Point defects in crystals that contain magnesium: density of states near the Fermi level and defect formation energy

Using GPAW with PBEsol, we obtained the density of states near the Fermi level and defect formation energy of 13 point defects in crystals that contain magnesium, listed in the table below.

<table>
<tr><th>crystal</th><th>crystal structure</th><th>defect</th><th>DOS within 0.4 eV of the Fermi level (states/eV per atom)</th><th>defect formation energy (eV)</th></tr>
<tr><td>Mg2AlB6</td><td>P6/mmm</td><td>N interstitial, cell of 37 atoms</td><td>0.15</td><td>1.300</td></tr>
<tr><td>MgScB4</td><td>Pmmm</td><td>Mg vacancy, cell of 23 atoms</td><td>0.21</td><td>2.947</td></tr>
<tr><td>MgAlB4</td><td>Immm</td><td>Al vacancy, cell of 23 atoms</td><td>0.21</td><td>2.267</td></tr>
<tr><td>MgAg3</td><td>I4/mmm</td><td>Ag vacancy (site 2 of 2), cell of 31 atoms</td><td>0.29</td><td>1.004</td></tr>
<tr><td>Mg2Hg</td><td>Pnma</td><td>Hg interstitial, cell of 25 atoms</td><td>0.33</td><td>2.173</td></tr>
<tr><td>Li2Mg3Au</td><td>P-3m1</td><td>Li-on-Mg antisite (14-fold site), cell of 36 atoms</td><td>0.36</td><td>0.192</td></tr>
<tr><td>Na4MgAu</td><td>I422</td><td>Au-on-Na antisite, cell of 24 atoms</td><td>0.38</td><td>−0.572</td></tr>
<tr><td>MgAl3</td><td>Cmmm</td><td>Mg vacancy, cell of 31 atoms</td><td>0.39</td><td>0.885</td></tr>
<tr><td>MgTl</td><td>CsCl type</td><td>C interstitial, cell of 33 atoms</td><td>0.39</td><td>2.763</td></tr>
<tr><td>MgIn2</td><td>I4/mmm</td><td>In vacancy, cell of 26 atoms</td><td>0.43</td><td>0.373</td></tr>
<tr><td>Li7Mg</td><td>P-6m2</td><td>Li vacancy (site 3 of 3), cell of 47 atoms</td><td>0.46</td><td>0.735</td></tr>
<tr><td>LiMgPt4</td><td>P-6</td><td>Mg-on-Li antisite, cell of 36 atoms</td><td>0.50</td><td>−0.348</td></tr>
<tr><td>MgAlMo4</td><td>C2/m</td><td>Al-on-Mg antisite, cell of 36 atoms</td><td>0.76</td><td>−1.449</td></tr>
</table>

As the density of states near the Fermi level grows, the defect formation energy tends to fall, though not in every case. The C interstitial in MgTl and the Ag vacancy in MgAg3 go against this tendency. The C interstitial in MgTl has the higher density of states near the Fermi level (0.39 states/eV per atom against 0.29 states/eV per atom), yet its defect formation energy, 2.763 eV, is higher than that of the Ag vacancy in MgAg3, 1.004 eV. At the top of the density of states near the Fermi level range stands the Al-on-Mg antisite in MgAlMo4 with 0.76 states/eV per atom. At the bottom stands the N interstitial in Mg2AlB6 with 0.15 states/eV per atom.

Energies below refer to neutral defects, with atoms added or removed by exchange with the pure elements.